Point defects in crystals that contain sulfur: gap between filled and empty levels and maximum atomic spin moment

This table holds calculated values of gap between filled and empty levels and maximum atomic spin moment for 11 point defects in crystals that contain sulfur. The calculations used PBE0 and were run in VASP 6.6.1. All crystals entered the calculations in structures previously relaxed with PBEsol.

| crystal | crystal structure | defect | gap between filled and empty levels (eV) | max. spin moment of an atom (μB) |
|---|---|---|---|---|
| Cr2S3 | R-3 | B interstitial, cell of 31 atoms | 0.9 | 3.1 |
| Mg5SeS4 | I-4m2 | 12.5% P | 0.0 | 0.3 |
| MgS | P6_3mc | P-doped, cell of 48 atoms | 0.0 | 0.3 |
| Mg8SeS7 | P3m1 | 4.76% P | 0.0 | 0.3 |
| Mg2ZnCdS4 | Pm | P-doped, cell of 32 atoms | 1.8 | 0.3 |
| LiAlS2 | R3m | Pb-doped, cell of 28 atoms | 1.7 | 0.3 |
| CdS | wurtzite | Sb-doped, cell of 36 atoms | 1.2 | 0.3 |
| Al2CdS4 | spinel | Al vacancy, cell of 27 atoms | 1.0 | 0.2 |
| ZnHgSeS | P3m1 | Sb-doped, cell of 36 atoms | 1.0 | 0.2 |
| Zn3Cd3Se2S4 | P3m1 | Bi-doped, cell of 36 atoms | 0.7 | 0.2 |
| ZnHgS2 | P3m1 | Li-doped, cell of 36 atoms | 0.8 | 0.1 |

We find no clear link between the maximum atomic spin moment and the gap between filled and empty levels for this set of crystals. The mean gap between filled and empty levels is 0.4 eV for the 4 crystals that contain selenium and 1.1 eV for the remaining ones.